The maximum zone-centre phonon frequency without LO shift, minimum direct gap and minimum optical phonon frequency of crystals that contain lithium

Here the calculated maximum zone-centre phonon frequency without LO shift, minimum direct gap and minimum optical phonon frequency are shown for 12 crystals that contain lithium. The values come from r2SCAN calculations carried out in the unnamed plane-wave code. The mean atomic mass follows from the formula of each crystal, so it is known before any calculation is run.

| crystal | structure | max. phonon at Γ, no LO shift (cm⁻¹) | mean atomic mass (u) | minimum direct gap (eV) | min. optical phonon at Γ (cm⁻¹) |
|---|---|---|---|---|---|
| Li3PO4 | Pmn2_1 | 1055.1 | 14.5 | 6.944 | 163.6 |
| LiReO4 | Fd-3m | 1018.5 | 42.9 | 4.608 | 77.9 |
| LiGaMo2O8 | P-1 | 995.4 | 33.0 | 4.010 | 70.7 |
| SrLi2Ta2O7 | I4/mmm | 789.3 | 47.9 | 3.146 | 73.1 |
| BaLiLuTeO6 | F-43m | 765.3 | 54.3 | 3.904 | -279.7 |
| LiTaS2 | P6_3/mmc | 636.1 | 63.0 | 0.929 | -174.3 |
| Li2PdO2 | Immm | 623.3 | 30.5 | 2.159 | 235.5 |
| LiInO2 | I4_1/amd | 562.4 | 38.4 | 3.218 | 129.3 |
| Li2CdSiS4 | I-4 | 506.5 | 35.3 | 3.909 | 89.5 |
| Li3P | P6_3/mmc | 492.7 | 12.9 | 2.562 | 132.4 |
| LiTaS3 | R3c | 464.2 | 56.8 | 1.242 | 62.7 |
| LiAuS | Fddd | 353.6 | 78.7 | 1.789 | 23.0 |

The mean atomic mass mostly runs against the minimum optical phonon frequency, so that a higher minimum optical phonon frequency tends to come with a lower mean atomic mass. LiGaMo2O8 and LiReO4 are one counterexample. The minimum optical phonon frequency of LiReO4 (77.9 cm⁻¹) is higher than that of LiGaMo2O8 (70.7 cm⁻¹), but the mean atomic mass of LiReO4 (42.9 u) is higher than that of LiGaMo2O8 (33.0 u). By convention, the phonon frequencies in this table are given as negative when they are imaginary. A structure with such a frequency is not stable in its present form.